We start from 12 point defects in crystals that contain sulfur. For each of them the table gives the distance to the site's neighbours and substitution energy, calculated at the PBE+D3(BJ) level with VASP.

```
crystal,crystal structure,defect,mean distance to neighbours (Å),substitution energy (eV)
SnSeS,P3m1,"Te-doped, cell of 36 atoms",2.8763,0.6
Pt3Se4S2,C2/m,"Sb-doped, cell of 27 atoms",2.6297,0.1
NbWTeS3,P3m1,"Sb-doped, cell of 24 atoms",2.4814,3.3
TaMoS4,P-6m2,"Y-doped, cell of 24 atoms",2.5950,0.7
GaIn3Se3S,P3m1,"Sb-doped, cell of 32 atoms",2.8290,1.6
LiTi3S6,P-3m1,"Pb-doped, cell of 30 atoms",2.6745,5.0
ReMo3Se3S5,Pm,"As-doped, cell of 24 atoms",2.5480,0.2
TaMoSe2S2,P3m1,"Nb-doped, cell of 24 atoms",2.5182,-0.1
TiSnSeS3,P3m1,"V-doped, cell of 24 atoms",2.4762,1.7
NbWSe3S,P3m1,"V-doped, cell of 24 atoms",2.4956,-0.2
WMoSe2S2,P3m1,"I-doped, cell of 36 atoms",2.7506,1.4
NbWSe2S2,P3m1,"In-doped, cell of 24 atoms",2.6390,3.8
```

The distance to the site's neighbours is largest for Te-doped SnSeS, at 2.8763 Å, and smallest for V-doped TiSnSeS3, at 2.4762 Å. Knowing the distance to the site's neighbours of a crystal here tells us little about its substitution energy. The 3 crystals that contain niobium have a mean distance to the site's neighbours of 2.5387 Å, the others one of 2.6553 Å. All defects here are neutral. Their energies refer to atoms exchanged with the pure elements.